Effective electron mass and minimum direct gap of crystals of space group P-3m1

The table collects PBE results from GPAW 26.7.0 for the effective electron mass and minimum direct gap of 6 crystals of space group P-3m1. All crystal structures are relaxed beforehand with PBEsol.

| crystal | electron mass (mₑ) | minimum direct gap (eV) |
|---|---|---|
| LaYO3 | 1.09 | 3.98 |
| K2AuCl3 | 0.56 | 1.43 |
| AlInCu2O4 | 0.54 | 1.37 |
| K3NaS2O8 | 0.52 | 5.74 |
| GaInCu2O4 | 0.46 | 1.05 |
| SrZn2P2 | 0.33 | 0.97 |

The effective electron mass mostly increases along with the minimum direct gap: a larger minimum direct gap usually comes with a larger effective electron mass. The tendency does not hold for K3NaS2O8 and K2AuCl3. With a minimum direct gap of 5.74 eV, K3NaS2O8 exceeds K2AuCl3 (1.43 eV) in this respect, but its effective electron mass of 0.52 mₑ is smaller than that of K2AuCl3, which is 0.56 mₑ. The largest effective electron mass belongs to LaYO3, with 1.09 mₑ. At the other end, the effective electron mass of SrZn2P2 is smallest, with 0.33 mₑ.